# Calculated values of electron affinity, ionisation energy and mean nearest-neighbour distance for films with (10-10) faces that contain sulfur

For 10 films with (10-10) faces that contain sulfur, the electron affinity, ionisation energy and mean nearest-neighbour distance were calculated with PBEsol using VASP, and the results are given in the table.

| crystal | crystal structure | film | electron affinity (eV) | ionisation energy (eV) | mean nearest-neighbour distance (Å) |
|---|---|---|---|---|---|
| Sr4Se3S(10-10) | R-3m | 6.3 Å | 3.184 | 4.3 | 2.8900 |
| Cd3Se2S(10-10) | P-3m1 | 6.8 Å | 3.868 | 4.3 | 2.5324 |
| MgPb3S4(10-10) | R-3m | 3.5 Å | 4.165 | 4.3 | 2.5608 |
| Pb6SeS5(10-10) | P-3m1 | 3.6 Å | 3.714 | 4.5 | 2.6317 |
| Al5GaSeC3S2(10-10) | – | 10 Å, Ga at the surface | 3.591 | 5.0 | 2.0199 |
| HgS(10-10) | P6_3mc | 7.2 Å | 4.704 | 5.0 | 2.3950 |
| Zn3Te2S(10-10) | – | 11 Å, S at the surface | 4.076 | 5.4 | 2.4478 |
| Cd2SeS(10-10) | P6_3mc | 11.0 Å | 4.744 | 5.6 | 2.5069 |
| CdHgS2(10-10) | P6_3mc | 10.8 Å | 4.965 | 5.6 | 2.4647 |
| GaInS3(10-10) | R32 | 7.3 Å | 4.911 | 6.4 | 2.3499 |

Crystals with a larger electron affinity tend to have a higher ionisation energy as well. An exception to this tendency is provided by MgPb3S4(10-10) and Al5GaSeC3S2(10-10): MgPb3S4(10-10) has the larger electron affinity of the two (4.165 eV against 3.591 eV), yet its ionisation energy (4.3 eV) is lower than that of Al5GaSeC3S2(10-10) (5.0 eV). Values of the electron affinity range from 3.184 eV for Sr4Se3S(10-10) to 4.965 eV for CdHgS2(10-10). For the remaining crystals the mean electron affinity is 4.564 eV, whereas for the 5 crystals that contain selenium it is 3.820 eV.